We calculated the gap between filled and empty levels and distance to the site's neighbours of 9 point defects in crystals that contain oxygen. The method was r2SCAN. The calculations ran in VASP.

```
crystal     crystal structure                      defect  gap between filled and empty levels (eV)  mean distance to neighbours (Å)
Sc2SeO2                I4/mmm  Cl-doped, cell of 25 atoms                                     0.000                            3.342
InO                    I4/mmm                    5.56% Pb                                     0.000                            2.290
Mg3Zn2CdO6               P3m1  In-doped, cell of 36 atoms                                     0.000                            2.110
SiGe2SnO8                Imm2  Sb-doped, cell of 36 atoms                                     0.000                            2.038
Ta3NbN4O4                  Cm                     8.33% C                                     0.673                            1.997
SiO2                 P4_12_12                    12.5% Sb                                     1.214                            1.964
SnSe2O6                  Pa-3  Ge-doped, cell of 36 atoms                                     3.738                            1.893
Zr3HfO8                  Pmm2  Ti-doped, cell of 24 atoms                                     3.844                            1.885
YVO4                 I4_1/amd                      25% Ta                                     3.548                            1.845
```

Compare the gap between filled and empty levels with the distance to the site's neighbours. Where the gap between filled and empty levels is larger, the distance to the site's neighbours tends to be smaller. An exception is Ge-doped SnSe2O6. Its gap between filled and empty levels of 3.738 eV is larger than the 3.548 eV of YVO4 with 25% Ta. Its distance to the site's neighbours of 1.893 Å is larger than the 1.845 Å of YVO4 with 25% Ta.